This brief covers 8 crystals that contain zirconium. Their density of states near the Fermi level and Fermi velocity were calculated with r2SCAN+rVV10, run in VASP. Before the calculations, the structures were relaxed using PBE. Unlike the other columns, the mean atomic mass comes from the formula alone.

```
crystal	structure	DOS within 0.2 eV of the Fermi level (states/eV per atom)	mean Fermi velocity (×10⁵ m/s)	mean atomic mass (u)
Zr2HfGa	Heusler	1.32	2.544	107.67
Zr2Si	R-3m	0.40	2.964	70.18
ZrTaSiC	R3m	0.60	4.335	78.07
ZrHfSi2	Pmmm	0.41	4.469	81.47
ZrTiSi2	Pmm2	0.47	4.558	48.82
ZrTaCN	P3m1	0.20	5.428	74.55
ZrPt	CsCl type	0.96	5.622	143.15
ZrIr	CsCl type	0.88	6.138	141.72
```

Values of density of states near the Fermi level range from 0.20 states/eV per atom for ZrTaCN to 1.32 states/eV per atom for Zr2HfGa. As a tendency, a higher mean atomic mass goes with a higher density of states near the Fermi level. For ZrTaCN and ZrTiSi2 the order is different: ZrTaCN has the higher mean atomic mass (74.55 u versus 48.82 u), while its density of states near the Fermi level (0.20 states/eV per atom) is lower than that of ZrTiSi2 (0.47 states/eV per atom). Crystals that contain silicon (4 in the table) average 0.47 states/eV per atom in density of states near the Fermi level, and the rest 0.84 states/eV per atom.